Data for crystals that contain boron: calculated mean nearest-neighbour distance and electronic permittivity

The table below lists the mean nearest-neighbour distance and electronic permittivity of 10 crystals that contain boron. All values were calculated with PBEsol in VASP.

| crystal | structure | mean nearest-neighbour distance (Å) | electronic relative permittivity |
|---|---|---|---|
| B3SbAsP | P3m1 | 2.04 | 10.36 |
| BAs | wurtzite | 2.06 | 9.72 |
| B2AsN | Cm | 1.70 | 8.51 |
| Al3In2BN6 | P1 | 1.81 | 5.83 |
| BPS3O | P1 | 1.72 | 5.58 |
| Al2GaBN4 | Pm | 1.74 | 5.05 |
| AlBN2 | P3m1 | 1.64 | 4.94 |
| AlB3N4 | Amm2 | 1.60 | 4.75 |
| ScBO3 | R-3c | 1.53 | 3.95 |
| Na2BH4ClO4 | P4/nmm | 1.37 | 2.45 |

The mean nearest-neighbour distance ranges from 1.37 Å for Na2BH4ClO4 to 2.06 Å for BAs. As a rule, crystals with a larger mean nearest-neighbour distance also have a higher electronic permittivity, though the tendency is not strict. One exception is Al2GaBN4. Its mean nearest-neighbour distance is larger than that of B2AsN (1.74 Å against 1.70 Å), yet its electronic permittivity is lower (5.05 against 8.51).